## Table of substitution energy and change in volume per atom for point defects in crystals that contain silver

The table holds calculated substitution energy and change in volume per atom. It covers 10 point defects in crystals that contain silver. The method is SevenNet-l3i5, and the program is SevenNet 0.13.0.

```
crystal     crystal structure                      defect  substitution energy (eV)  change in volume (%)
Ti2CuAg                  P4mm  Nb-doped, cell of 32 atoms                      0.36                  0.44
AlNiAg                   I4mm  Co-doped, cell of 27 atoms                      0.44                 −0.04
In5AgSe4S4              P-42m   N-doped, cell of 28 atoms                      2.90                 −3.02
CaCoAgAs2               I-4m2  Ni-doped, cell of 30 atoms                     −0.56                 −0.07
Ag2GeS3                Cmc2_1  Sn-doped, cell of 36 atoms                     −0.03                  1.49
AgSbO3                  Fd-3m  Ge-doped, cell of 40 atoms                      0.45                 −2.11
Ta6AgAu                  Pm-3  Cd-doped, cell of 32 atoms                     −0.24                  0.36
ZnAg2GeTe4                I-4   V-doped, cell of 32 atoms                      0.04                 −0.34
Ag2O                    Pn-3m   P-doped, cell of 24 atoms                      1.27                  5.34
SrAgAs               P6_3/mmc  Cd-doped, cell of 24 atoms                      0.20                  1.37
```

The change in volume per atom ranges from −3.02 % for N-doped In5AgSe4S4 to 5.34 % for P-doped Ag2O. No clear trend links change in volume per atom and substitution energy in these data. Each defect energy assumes exchange of atoms with the pure elements. No charged defects are considered.